**Data set on films with (101) faces that contain molybdenum, with density of states near the Fermi level, work function and mean nearest-neighbour distance**

The table lists density of states near the Fermi level, work function and mean nearest-neighbour distance for 9 films with (101) faces that contain molybdenum, all calculated with PBEsol in the unnamed plane-wave code.

```
crystal        crystal structure                    film  DOS within 0.2 eV of the Fermi level (states/eV per atom)  work function (eV)  mean nearest-neighbour distance (Å)
TaMoN(101)                P4/nmm                   8.6 Å                                                       0.57                 4.6                               2.1143
Ti2MoGe2(101)             P4/mbm                  12.3 Å                                                       0.65                 4.0                               2.5194
Ta3WMo2(101)              P4/mmm                  12.1 Å                                                       0.89                 3.9                               2.6977
CoNiMo2(101)                   –  8 Å, Ni at the surface                                                       0.90                 5.0                               2.5302
CoIrMo2(101)                   –  8 Å, Ir at the surface                                                       1.03                 5.3                               2.5681
CoRhMo2(101)                   –  8 Å, Rh at the surface                                                       1.10                 5.2                               2.5551
TiNb2Mo3(101)             P4/mmm                  12.0 Å                                                       1.12                 3.8                               2.6530
Ni4Mo(101)                  I4/m                   6.0 Å                                                       1.31                 4.9                               2.4044
CoMo(101)                 P4/mmm                   4.3 Å                                                       1.34                 4.9                               2.4343
```

Of the crystals listed, Ta3WMo2(101) had the largest mean nearest-neighbour distance, 2.6977 Å, and TaMoN(101) the smallest mean nearest-neighbour distance, 2.1143 Å. Sorting by mean nearest-neighbour distance gave no clear order in work function. The mean nearest-neighbour distance was almost equal for Ti2MoGe2(101) and CoNiMo2(101), at 2.5194 Å and 2.5302 Å, while the work function differed clearly, at 4.0 eV and 5.0 eV.